**Results for crystals of space group C2/m: Poisson's ratio, Young's modulus and volume per atom**

The table below lists the Poisson's ratio, Young's modulus and volume per atom of 9 crystals of space group C2/m. All values were calculated with PET-OMat-S in UPET.

```
crystal	Poisson's ratio	Young's modulus (GPa)	volume per atom (Å³)
Al2NiAg	0.353	94	14.618
In2Ag3Sn2	0.351	42	23.086
HfNb2WO8	0.340	202	12.572
FePd3	0.277	186	14.032
TiTaAl2C4	0.276	284	10.315
Zr4Hf3N7	0.271	335	11.931
Cs3La2LuS6	0.260	54	31.406
Hf2Ti3CN4	0.250	376	10.700
Mg2MnB6	0.219	377	8.823
```

The Poisson's ratio and the Young's modulus move mostly in opposite directions: a higher Poisson's ratio usually goes with a lower Young's modulus. The Poisson's ratio of HfNb2WO8 is higher than that of Cs3La2LuS6, 0.340 compared with 0.260, and still its Young's modulus is higher: 202 GPa for HfNb2WO8, 54 GPa for Cs3La2LuS6.

The calculations describe each crystal as given, but they do not tell whether all of them can be made. Some of them exist only on paper.